The table lists gap between filled and empty levels and maximum atomic spin moment for 12 gold-doped crystals, calculated with r2SCAN in GPAW.

```
crystal	crystal structure	defect	gap between filled and empty levels (eV)	max. spin moment of an atom (μB)
SiS2	I-42d	Au-doped, cell of 24 atoms	0.00	0.13
Cs2PtC2	P-3m1	Au-doped, cell of 30 atoms	0.00	0.02
ZnSiO3	R-3	Au-doped, cell of 40 atoms	0.00	0.53
CdS	wurtzite	Au-doped, cell of 36 atoms	0.08	0.27
ZnCd2SeS2	Imm2	Au-doped, cell of 30 atoms	0.16	0.25
TiZn2O4	P4_322	Au-doped, cell of 28 atoms	0.21	0.50
AlCuO2	R-3m	Au-doped, cell of 28 atoms	0.66	0.79
CdBr2	–	Au-doped, sheet, cell of 36 atoms	0.74	0.40
MgO	rock salt	Au-doped, cell of 32 atoms	0.85	0.52
ZnF2	rutile	Au-doped, cell of 24 atoms	1.09	0.67
CaMgF4	I4_1md	Au-doped, cell of 24 atoms	1.26	0.68
Al2O3	R-3c	Au-doped, cell of 40 atoms	1.28	0.91
```

A larger gap between filled and empty levels mostly goes with a larger maximum atomic spin moment in this table. Compared with Au-doped ZnSiO3, Au-doped ZnCd2SeS2 has a larger gap between filled and empty levels (0.16 eV against 0.00 eV) but a smaller maximum atomic spin moment (0.25 μB against 0.53 μB), contrary to the tendency. Au-doped MgO and Au-doped AlCuO2 also depart from the tendency. Au-doped MgO has the larger gap between filled and empty levels, 0.85 eV compared with 0.66 eV, but its maximum atomic spin moment of 0.52 μB is smaller than the 0.79 μB of Au-doped AlCuO2. The 3 crystals that contain sulfur have a mean gap between filled and empty levels of 0.08 eV. For the others the mean is 0.68 eV.